### Computed minimum direct gap and volume per atom for crystals that contain nitrogen

The table covers 10 crystals that contain nitrogen. Their minimum direct gap and volume per atom were obtained from calculations with LDA in VASP.

```
crystal          minimum direct gap (eV)  volume per atom (Å³)
CaTiN2 (I-42d)                      2.54                13.576
YSc2In2N5 (R3m)                     0.99                12.063
GaInN2 (R-3m)                       0.64                10.712
GaBN2 (P-62m)                       2.20                10.864
AlB5N6 (P-6m2)                      3.56                 9.531
YAl5N6 (R3)                         3.56                11.227
Al2InN3 (P3m1)                      1.28                11.822
GaN (R-3m)                          1.25                11.539
TiCdN2 (I-42d)                      2.53                13.356
Ca2HN (R-3m)                        1.95                15.002
```

The volume per atom ranges from 9.531 Å³ for AlB5N6 to 15.002 Å³ for Ca2HN. There is no clear relation between minimum direct gap and volume per atom in this table. Of the entries, 3 contain aluminium. Their mean volume per atom is 10.860 Å³, compared with 12.445 Å³ for the remainder.

Densities from LDA are usually slightly high, because its volumes are usually slightly small.